Crystals of space group Amm2: bulk modulus, mean nearest-neighbour distance and density

Calculated with SevenNet-l3i5 in SevenNet: bulk modulus, mean nearest-neighbour distance and density of 10 crystals of space group Amm2.

```
crystal,bulk modulus (GPa),mean nearest-neighbour distance (Å),density (g/cm³)
Si3SnC4,190.29,1.9290,4.41
Nb7WCN5,274.24,2.1795,8.89
MnFe6Co,218.03,2.4225,8.18
MnFeNi9Pt,200.67,2.4699,10.17
Mn2Fe2Ni11Pd,165.60,2.4773,8.83
Fe3CoNiPd,179.32,2.4876,8.84
Co3Cu3Sn2,132.54,2.5723,9.26
Zr2HfAl3Ni3,140.80,2.5764,7.15
In4As3P,49.61,2.6346,5.14
Cu4AgAu3Sn4,86.70,2.7113,10.50
```

Nb7WCN5 has the highest bulk modulus in the table, 274.24 GPa. In4As3P has the lowest, 49.61 GPa. Sorting by bulk modulus brings out an inverse trend. A higher bulk modulus generally means a smaller mean nearest-neighbour distance. The tendency does not always hold. For MnFe6Co, the bulk modulus is higher than for Si3SnC4 (218.03 GPa against 190.29 GPa), and still its mean nearest-neighbour distance is larger (2.4225 Å against 1.9290 Å).